### Calculated elastic constant C44, Debye temperature and elastic constant C33 for crystals of space group R3m

Calculated with PET-OMat-S in UPET: elastic constant C44, Debye temperature and elastic constant C33 of 8 crystals of space group R3m.

| crystal | C44 (GPa) | elastic Debye temperature (K) | C33 (GPa) |
|---|---|---|---|
| Mg2Zn5Te6S | 14.74 | 207.05 | 80.88 |
| ZnCdSe2 | 17.78 | 219.61 | 92.34 |
| ZrWSiN | 21.65 | 197.28 | 224.23 |
| Ga4InSb4P | 23.47 | 236.99 | 92.85 |
| Si7Ge3 | 51.09 | 496.85 | 169.48 |
| Si11GeC2 | 55.55 | 584.00 | 227.04 |
| CoNi2Pt2 | 78.01 | 362.43 | 358.33 |
| Y3Sc2Al2N7 | 108.79 | 648.77 | 388.01 |

Mostly, the elastic constant C44 is higher in crystals whose elastic constant C33 is higher. ZrWSiN and Ga4InSb4P go against this. ZrWSiN has the higher elastic constant C33 (224.23 GPa against 92.85 GPa), yet its elastic constant C44 is lower: 21.65 GPa against 23.47 GPa. Y3Sc2Al2N7 has the highest elastic constant C33 in the table, 388.01 GPa. Mg2Zn5Te6S has the lowest, 80.88 GPa.